For 17 crystals of space group R3m that contain nitrogen the density and mean nearest-neighbour distance were computed with GFN1-xTB, using tblite, and the results are listed below. The mean atomic mass column comes from the chemical formula alone, not from the calculations.

```
crystal,density (g/cm³),mean atomic mass (u),mean nearest-neighbour distance (Å)
In7As2N5,6.4,73,2.2740
Ga4As2PN,4.7,59,2.3067
Ga4InAs4N,5.4,71,2.3401
Ti6VC2N5,5.7,31,2.0478
HfSi2N4,6.8,42,1.8963
B8AsP3N4,3.5,19,1.7007
HfTi3CN3,8.0,47,2.0884
ScB4N5,3.9,16,1.5903
Ga4As3N,5.1,65,2.3205
AlB4PN4,3.2,16,1.6353
Ga2In5As6N,5.8,84,2.4564
B4P3N,3.0,19,1.8307
Al2In3As4N,5.3,71,2.3752
B4As3N,5.1,35,1.8756
TiN,5.4,31,2.0683
In5As2P2N,5.3,80,2.4759
AlB3P2N2,3.0,19,1.8206
```

If you compare mean atomic masses and mean nearest-neighbour distances, the crystals with the higher mean atomic masses mostly also have the larger mean nearest-neighbour distances. An example that does not fit is In7As2N5 against Ga4As3N: 73 u against 65 u in mean atomic mass, but 2.2740 Å against 2.3205 Å in mean nearest-neighbour distance, so the mean nearest-neighbour distance of In7As2N5 is smaller.

TiN and HfSi2N4 break the pattern as well. Although HfSi2N4 has the higher mean atomic mass (42 u, compared with 31 u for TiN), its mean nearest-neighbour distance of 1.8963 Å is smaller than the 2.0683 Å of TiN. At the top end of the mean nearest-neighbour distance column sits In5As2P2N with 2.4759 Å. At the bottom end sits ScB4N5 with 1.5903 Å.

It is worth remembering that a calculation of this type cannot say whether a crystal can be made. Some of the ones listed here exist only on paper.